# Values of Poisson's ratio, transverse speed of sound and bulk modulus for crystals that contain scandium

For 14 crystals that contain scandium, the table gives the Poisson's ratio, transverse speed of sound and bulk modulus, all calculated in UPET at the PET-OMAD-S level.

```
crystal             Poisson's ratio  transverse speed of sound (km/s)  bulk modulus (GPa)
Y2Sc4AlGaN8 (Fmmm)            0.236                              4.89                 192
Y2Sc2InN5 (R3m)               0.241                              4.33                 178
Sc2GeSeS3 (Imm2)              0.247                              3.18                  65
Sc3In2N5 (C2/m)               0.247                              4.26                 187
ScAl2B5As8 (Cm)               0.271                              3.04                  80
Sc2AlGa (P4/mmm)              0.280                              3.08                  78
Sc3Ga2InN6 (C2/m)             0.283                              4.02                 192
Sc2GaCu (P4/mmm)              0.288                              2.80                  85
ScTi3Ru4 (Im-3m)              0.295                              3.25                 190
Sc2ZnCd (Heusler)             0.299                              2.43                  72
NaScPd2 (P4/mmm)              0.306                              1.85                  49
Sc4Cu3Ag (Im-3m)              0.313                              2.58                  90
YScCu2 (Heusler)              0.337                              2.23                  81
ScPt (CsCl type)              0.365                              1.88                 137
```

Among these, Y2Sc4AlGaN8 has the highest transverse speed of sound (4.89 km/s) and NaScPd2 has the lowest transverse speed of sound (1.85 km/s). There is a general tendency here: the transverse speed of sound is mostly lower where the Poisson's ratio is higher. ScTi3Ru4 and ScAl2B5As8 go against the trend. With 0.295 against 0.271, ScTi3Ru4 has the higher Poisson's ratio, yet its transverse speed of sound of 3.25 km/s is higher than the 3.04 km/s of ScAl2B5As8. The same happens with Sc3Ga2InN6 and Sc2GeSeS3: Sc3Ga2InN6 has the higher Poisson's ratio, 0.283 versus 0.247, while its transverse speed of sound is higher, 4.02 km/s versus 3.18 km/s. The Poisson's ratio hardly tells Sc3Ga2InN6 and Sc2GaCu apart (0.283 against 0.288). The transverse speed of sound does, with 4.02 km/s against 2.80 km/s. For the 4 crystals that contain nitrogen, the mean transverse speed of sound comes to 4.38 km/s. The remaining crystals average 2.63 km/s.